We look at 12 copper-doped crystals in this table. The columns hold the distance to the site's neighbours and change in volume per atom. Every value was calculated with the unnamed plane-wave code using r2SCAN+rVV10.

```
crystal	crystal structure	defect	mean distance to neighbours (Å)	change in volume (%)
BiFeO3	R3c	Cu-doped, cell of 40 atoms	2.0182	-0.946
PdS	P4_2/m	Cu-doped, cell of 32 atoms	2.3129	-0.291
BaSi2	Pnma	Cu-doped, cell of 24 atoms	2.4551	-1.085
AlNi	CsCl type	Cu-doped, cell of 32 atoms	2.4943	-0.589
Sn	diamond	Cu-doped, cell of 32 atoms	2.5023	-2.231
Ni3Pt	Cu3Au type	Cu-doped, cell of 32 atoms	2.5166	-1.012
SnSe2	CdI2 type	Cu-doped, cell of 27 atoms	2.5471	-1.863
MgZn2HgTe4	P-4m2	Cu-doped, cell of 32 atoms	2.5748	-0.957
Al4RhRu3	Im-3m	Cu-doped, cell of 32 atoms	2.6067	-0.176
InSe	R3m	Cu-doped, cell of 28 atoms	2.7194	-4.754
Zr2Fe	I4/mcm	Cu-doped, cell of 24 atoms	2.7688	0.617
Ti3NbSi2Ge2	Pm	Cu-doped, cell of 32 atoms	2.7691	-0.780
```

Now compare change in volume per atom and distance to the site's neighbours. In this table there is no clear relation between them. Take Cu-doped BiFeO3 and Cu-doped MgZn2HgTe4. By change in volume per atom they are almost twins, at -0.946 % and -0.957 %. By distance to the site's neighbours they differ clearly, at 2.0182 Å and 2.5748 Å.